In the table, 9 crystals of space group P-6m2 that contain chlorine are listed together with their density, volume per atom, lattice parameter c and minimum direct gap, obtained from PBE calculations performed in ABINIT.

```
crystal     density (g/cm³)  volume per atom (Å³)   c (Å)  minimum direct gap (eV)
Be2InN2Cl               4.8                11.370  8.3980                     0.83
Cs6Se2ICl               3.2                58.498  9.0659                     1.69
Cs6S2ICl                3.1                54.252  8.6335                     1.79
CsRbMg2Cl6              2.7                29.477  6.2672                     4.95
Cs6IClO2                4.0                41.269  7.2616                     1.70
Be2GaN2Cl               4.1                10.127  8.0963                     1.14
LuBe2N2Cl               6.2                11.472  8.3458                     1.64
LaBe2N2Cl               4.7                12.934  8.6816                     1.44
YBe2N2Cl                4.0                11.891  8.4353                     1.65
```

The minimum direct gaps range from 0.83 eV for Be2InN2Cl to 4.95 eV for CsRbMg2Cl6. An inverse relation between minimum direct gap and density is observed: a larger minimum direct gap mostly goes with a lower density. A counterexample is LuBe2N2Cl, whose minimum direct gap (1.64 eV) is larger than that of Be2GaN2Cl (1.14 eV) but whose density (6.2 g/cm³) is higher than the value for Be2GaN2Cl (4.1 g/cm³).